**Volume per atom and density for crystals that contain gold**

Calculated values of volume per atom and density follow for 16 crystals that contain gold. Method: vdW-DF-cx. Program: SIESTA.

| crystal | volume per atom (Å³) | density (g/cm³) |
|---|---|---|
| AlIn2AuSb4 (P-4m2) | 32.587 | 5.991 |
| CdAuSn2 (P-3m1) | 25.217 | 9.002 |
| CuAuSn8 (C222) | 25.024 | 8.030 |
| GaAuBi2 (P4/mmm) | 24.233 | 11.729 |
| In2Ag3Au3Sn (P3m1) | 22.498 | 10.357 |
| Au2SnPbS5 (P3m1) | 21.037 | 7.719 |
| La2Al6CuAu (P4mm) | 20.150 | 5.770 |
| Ag2AuSn (P3m1) | 19.279 | 11.443 |
| Au2P3 (C2/m) | 18.913 | 8.549 |
| InAg9AuSb (Pm) | 18.099 | 10.737 |
| InAg9AuSn (Pm) | 17.958 | 10.798 |
| InAg9AuGe (Pm) | 17.520 | 10.704 |
| Nb3Au (Pm-3n) | 17.482 | 11.296 |
| MnAu2 (I4/mmm) | 16.152 | 15.382 |
| ZnAu (CsCl type) | 15.130 | 14.396 |
| Cu3Au (Cu3Au type) | 13.046 | 12.334 |

Broadly, as the volume per atom rises here, the density falls. CdAuSn2 goes against this. Its volume per atom is larger than that of La2Al6CuAu (25.217 Å³ against 20.150 Å³), yet its density is higher (9.002 g/cm³ against 5.770 g/cm³). Mean atomic mass explains it. For CdAuSn2 it is 137 u, for La2Al6CuAu only 70 u. Since density is this mass divided by the volume per atom, CdAuSn2 ends up denser even with its larger volume per atom. The lowest density is that of La2Al6CuAu, 5.770 g/cm³. The highest is that of MnAu2, 15.382 g/cm³.